Crystals that contain niobium: elastic constant C33, elastic constant C12, elastic constant C13 and density

We look at 10 crystals that contain niobium. Their elastic constant C33, elastic constant C12, elastic constant C13 and density were calculated with PET-OMat-S. The code was UPET.

```
crystal    structure  C33 (GPa)  C12 (GPa)  C13 (GPa)  density (g/cm³)
NaNbSe2     P6_3/mmc     112.29      54.27       29.8            5.430
NbVSiN           R3m     260.26     136.74      172.2            6.018
NbAs          I4_1md     213.01     153.19      108.1            7.796
HfNbO4         P-4m2     230.59     198.25       51.7            8.345
Ta2NbMoP4       P3m1     448.22     114.75      139.0            8.963
Ta2Nb2WP5       R-3m     198.00     122.36      140.1            9.082
TaNbVN3          P-6     562.82     215.51      150.9            9.306
TaNbMo6       P4/mmm     351.77     411.05      139.7           10.536
TaNbCN        P4/mmm     631.60     300.72      148.8           11.182
NbCrW2AsP       P4mm     327.03     146.51       96.0           11.320
```

Crystals with a higher elastic constant C33 mostly have a higher density as well. The tendency does not hold for NbVSiN and Ta2Nb2WP5. The elastic constant C33 is 260.26 GPa for NbVSiN and 198.00 GPa for Ta2Nb2WP5. The density is 6.018 g/cm³ for NbVSiN and 9.082 g/cm³ for Ta2Nb2WP5, so lower for NbVSiN. Consider the 5 crystals that contain tantalum. On average their density is 9.814 g/cm³. The remaining crystals average 7.782 g/cm³.